# Table of mean nearest-neighbour distances for crystals of space group R3m

Calculated with PET-OMat-S in UPET 0.3.1, the mean nearest-neighbour distances of 7 crystals of space group R3m are collected in the table below. The column for mean atomic mass is derived from the formula alone.

| crystal | mean nearest-neighbour distance (Å) | mean atomic mass (u) |
|---|---|---|
| Y2PdPtBi2 | 2.90 | 150 |
| SiGe3 | 2.44 | 61 |
| MgZn3CdS5 | 2.39 | 49 |
| AlGaSbP | 2.47 | 62 |
| Al2Ga2In3As7 | 2.53 | 76 |
| Al2GaIn2Sb5 | 2.74 | 96 |
| Nb3V3Mn2 | 2.61 | 68 |

Of all entries, Y2PdPtBi2 has the largest mean nearest-neighbour distance, at 2.90 Å, and MgZn3CdS5 the smallest, at 2.39 Å. As a rule, a higher mean atomic mass goes with a larger mean nearest-neighbour distance in this table, though not in every case. Al2Ga2In3As7 and Nb3V3Mn2 go against this tendency. The mean atomic mass of Al2Ga2In3As7 is higher (76 u against 68 u), but its mean nearest-neighbour distance is smaller (2.53 Å against 2.61 Å).